Calculated ionisation energy and minimum direct gap for films with (100) faces

Below are the ionisation energy and minimum direct gap of 11 films with (100) faces. None of these numbers are measured. They come from PBE calculations done in CP2K. Before these calculations, the structures had been relaxed with a different method, r2SCAN.

```
crystal,crystal structure,film,ionisation energy (eV),minimum direct gap (eV)
Al2BAsP2(100),Imm2,3.7 Å,5.726,2.00
KMgBi(100),P4/nmm,4.9 Å,3.057,0.78
HfO2(100),C2/m,6.3 Å,5.593,3.17
NbSi2BiO8(100),I-4m2,6.8 Å,6.820,2.28
GaInSb2(100),Pmn2_1,4.5 Å,4.817,1.24
ZrO2(100),P4_2/nmc,5.4 Å,4.835,2.63
HfSiO4(100),P-42_1m,6.7 Å,7.755,3.61
YScN2(100),P4/nmm,6.7 Å,3.110,1.08
ScIn2N3(100),Cmc2_1,5.3 Å,5.139,1.06
Si2Ge3Sn(100),I-4m2,"4.1 Å, H-capped",4.702,1.47
SnO2(100),rutile,4.8 Å,8.128,1.93
```

The minimum direct gap is largest for HfSiO4(100), with 3.61 eV, and smallest for KMgBi(100), with 0.78 eV. In most cases, a crystal whose minimum direct gap is larger also has an ionisation energy that is higher. An example that does not fit is HfO2(100) against SnO2(100): 3.17 eV against 1.93 eV in minimum direct gap, but 5.593 eV against 8.128 eV in ionisation energy, so the ionisation energy of HfO2(100) is lower.